# Change in volume per atom, maximum gap near the Fermi level and distance to the site's neighbours of point defects in crystals that contain silver

This table lists the change in volume per atom, maximum gap near the Fermi level and distance to the site's neighbours of 14 point defects in crystals that contain silver. All values were calculated with r2SCAN in VASP.

| crystal | crystal structure | defect | change in volume (%) | max. gap near the Fermi level (eV) | mean distance to neighbours (Å) |
|---|---|---|---|---|---|
| ZnCuAgSiTe4 | I-4 | B-doped, cell of 32 atoms | -2.5 | 0.50 | 2.3254 |
| Ag2O | Cmme | 25% N, +1.6% biaxial strain in the (110) plane | -2.1 | 0.36 | 2.0145 |
| AlAgAs2P2 | C2 | Si-doped, cell of 24 atoms | -0.4 | 1.12 | 2.3820 |
| GaAgO2 | R-3m | Au-doped, cell of 28 atoms | 0.1 | 1.03 | 2.0459 |
| AgSbO3 | Fd-3m | Sn-doped, cell of 40 atoms | 0.3 | 0.91 | 2.0499 |
| LiGa2AgTe4 | I-4 | Mn-doped, cell of 32 atoms | 0.4 | 1.14 | 2.7199 |
| BaAg2SnS4 | I222 | Bi-doped, cell of 32 atoms | 0.4 | 0.85 | 2.6655 |
| Nb4Ag2O11 | R3c | N-doped, cell of 34 atoms | 0.8 | 1.83 | 2.0721 |
| AlAgTe2 | I-42d | Hg-doped, cell of 32 atoms | 1.0 | 1.49 | 2.8157 |
| VAg3O4 | C2/c | Pb-doped, cell of 32 atoms | 2.0 | 0.53 | 2.5052 |
| ScAgS2 | R3m | Sb-doped, cell of 28 atoms | 2.0 | 0.92 | 2.8836 |
| CdAg2GeTe2Se2 | C2 | Pb-doped, cell of 32 atoms | 2.3 | 0.27 | 3.0149 |
| AgCl | rock salt | 25% Mg | 2.7 | 1.17 | 2.7950 |
| AlAgO2 | P6_3/mmc | P-doped, cell of 32 atoms | 6.1 | 0.57 | 2.4874 |

The largest change in volume per atom here is that of P-doped AlAgO2, 6.1 %, and the smallest is that of B-doped ZnCuAgSiTe4, -2.5 %. Across the table, a larger change in volume per atom tends to go with a larger distance to the site's neighbours.

P-doped AlAgO2 and Hg-doped AlAgTe2 are an example where the tendency fails: the change in volume per atom of P-doped AlAgO2 is larger (6.1 % against 1.0 %), and still its distance to the site's neighbours, 2.4874 Å, is smaller than the 2.8157 Å found for Hg-doped AlAgTe2. The same happens for Au-doped GaAgO2 and B-doped ZnCuAgSiTe4. Although Au-doped GaAgO2 has a larger change in volume per atom (0.1 %, against -2.5 % for B-doped ZnCuAgSiTe4), its distance to the site's neighbours is smaller, at 2.0459 Å compared with 2.3254 Å.